For 10 point defects in crystals that contain oxygen, the maximum atomic spin moment and gap between filled and empty levels were calculated with MS-B86bl, using VASP, and are collected in the table below. These calculations use structures that had already been relaxed with r2SCAN.

| crystal | crystal structure | defect | max. spin moment of an atom (μB) | gap between filled and empty levels (eV) |
|---|---|---|---|---|
| SrWO4 | I4_1/a | Lu-doped, cell of 24 atoms | 0.54 | 0.000 |
| Sr3GeO5 | P-43m | Al-doped, cell of 36 atoms | 0.19 | 0.000 |
| Mg2GeO4 | spinel | B-doped, cell of 56 atoms | 0.18 | 0.000 |
| Sr4SnO6 | R-3c | Sb-doped, cell of 44 atoms | 0.23 | 0.047 |
| LiNbO3 | R3c | 12.5% Si | 0.40 | 0.044 |
| Ca2SnO4 | Pbam | Au-doped, cell of 28 atoms | 0.32 | 0.479 |
| GeNi2O4 | spinel | Cl-doped, cell of 56 atoms | 1.65 | 0.000 |
| Si2N2O | Cmc2_1 | Rh-doped, cell of 30 atoms | 0.54 | 0.966 |
| TaInO4 | P2/c | Ge-doped, cell of 24 atoms | 0.31 | 0.069 |
| SiO2 | I-42d | Sb-doped, cell of 48 atoms | 0.22 | 0.719 |

Comparing the gap between filled and empty levels with the maximum atomic spin moment, no clear pattern appears in these data. The 3 crystals that contain germanium have a mean gap between filled and empty levels of 0.000 eV. For the others, the mean is 0.332 eV.